# Calculated density and mean nearest-neighbour distance of crystals of space group Imma that contain hydrogen

This table holds calculated density and mean nearest-neighbour distance for 6 crystals of space group Imma that contain hydrogen. The method was PBE, run in VASP 6.6.1. The column of mean atomic mass is not output of the calculations. It is taken from the formula.

| crystal | mean atomic mass (u) | density (g/cm³) | mean nearest-neighbour distance (Å) |
|---|---|---|---|
| ZnSnH6 | 23.8 | 2.7 | 1.831 |
| CaMgHN | 19.8 | 2.4 | 2.167 |
| ZnSiH6 | 12.4 | 1.7 | 1.621 |
| TiZnH6 | 14.9 | 2.7 | 1.403 |
| ZnGeH6 | 18.0 | 2.3 | 1.690 |
| AlGaH6 | 12.8 | 1.8 | 1.738 |

Crystals with a higher density mostly have a higher mean atomic mass as well. TiZnH6 and CaMgHN break the tendency. With 2.7 g/cm³, the density of TiZnH6 is higher than the 2.4 g/cm³ of CaMgHN. Its mean atomic mass, 14.9 u, is lower than the 19.8 u of CaMgHN.

CaMgHN has the heavier atoms, yet it is the less dense of the two. Its atoms take up more room: 13.7 Å³ per atom against 9.2 Å³ for TiZnH6. That accounts for it, since density is mean atomic mass over volume per atom. In the series ZnSiH6 1.7 g/cm³, ZnGeH6 2.3 g/cm³, ZnSnH6 2.7 g/cm³, one element changes, going down a group. The density rises at each step.